## Calculated minimum direct gap and effective hole mass of crystals that contain oxygen

The following table gives 20 crystals that contain oxygen together with their minimum direct gap and effective hole mass, as obtained from LDA calculations run in VASP 6.6.1. The structures themselves come from an earlier relaxation with PBE, not from the method used for the properties. The mean atomic mass, by contrast, is not a result of the calculations. It can be found from the formula.

```
crystal     structure  mean atomic mass (u)  minimum direct gap (eV)  hole mass (mₑ)
CaLi2Si2O6        R-3                  18.7                    3.451            3.59
TiSi2O6          C222                  22.2                    4.121            2.06
AlGaO3            R-3                  28.9                    3.860            1.60
MgAlInO4          R3m                  32.9                    2.598            2.57
Ca2TiSnO6        Pmm2                  34.3                    3.183            1.66
CaTi2SnO6      P4/mmm                  35.1                    1.659            0.81
Li2TaAsO6         R-3                  36.6                    3.025            2.50
HfSi2SnO8       I-4m2                  40.1                    2.520            2.34
Ti3Se2O4           C2                  40.6                    1.278            1.47
ZrO2             Pbcn                  41.1                    4.160            2.38
LaYSc2O6          R32                  41.4                    3.811            0.80
TiWO5          Pmn2_1                  44.5                    1.626            2.31
ZrHfGe2O8        Cmm2                  45.2                    2.177            1.93
Y2SO2           P-3m1                  48.4                    3.136            0.97
ZrHfSn2O8        Pmmm                  52.9                    1.659            1.71
NbAlPb2O6        Pmm2                  63.0                    1.811            0.50
TiSnPb2O6        Pmm2                  67.7                    1.801            0.60
TiSnPb2O6         R3m                  67.7                    2.538            0.87
WPbO4        I4_1/amd                  75.8                    3.634            0.80
BaCdSeO          Cmcm                  86.2                    0.858            0.39
```

- CaLi2Si2O6 stands out with the largest effective hole mass in the table (3.59 mₑ), while the smallest effective hole mass belongs to BaCdSeO (0.39 mₑ).
- The mean atomic mass runs against the effective hole mass here. In most pairs of crystals, the one with the larger effective hole mass has the lower mean atomic mass.
- One exception is worth pointing out: ZrO2 has a larger effective hole mass than AlGaO3 (2.38 mₑ against 1.60 mₑ), but its mean atomic mass is higher, 41.1 u compared with 28.9 u.
- We see a further exception when ZrHfGe2O8 is compared with CaTi2SnO6. Here ZrHfGe2O8 has the larger effective hole mass, 1.93 mₑ against 0.81 mₑ for CaTi2SnO6. Its mean atomic mass, however, is higher: 45.2 u for ZrHfGe2O8 and 35.1 u for CaTi2SnO6.